This table gives the band gaps of 10 crystals of space group P3m1. The figures were calculated, using PBE+SOC within VASP. The crystal structures had been relaxed beforehand with a different method, PBEsol. The column of mean atomic masses needs no calculation, since it comes straight from the formula.

| crystal | mean atomic mass (u) | band gap (eV) |
|---|---|---|
| GaIn2P3 | 65.38 | 0.57 |
| YScGaN3 | 40.93 | 0.79 |
| Si2Ge5C | 53.92 | 0.00 |
| BSbN2 | 40.15 | 0.00 |
| InBN2 | 38.41 | 0.83 |
| YScInN3 | 48.45 | 1.17 |
| ScAl2Ga3N6 | 32.68 | 2.67 |
| AlGePbH | 76.95 | 0.00 |
| Si2Sn5C | 82.72 | 0.00 |
| GaIn2Sb3 | 110.77 | 0.00 |

The 3 crystals that contain scandium have a mean band gap of 1.54 eV, the others a mean of 0.20 eV. As a general trend, a crystal with a higher mean atomic mass tends to have a smaller band gap. Compare GaIn2P3 with BSbN2. The mean atomic mass is 65.38 u for GaIn2P3 and 40.15 u for BSbN2, so GaIn2P3 has the higher mean atomic mass, but its band gap is larger: 0.57 eV against 0.00 eV.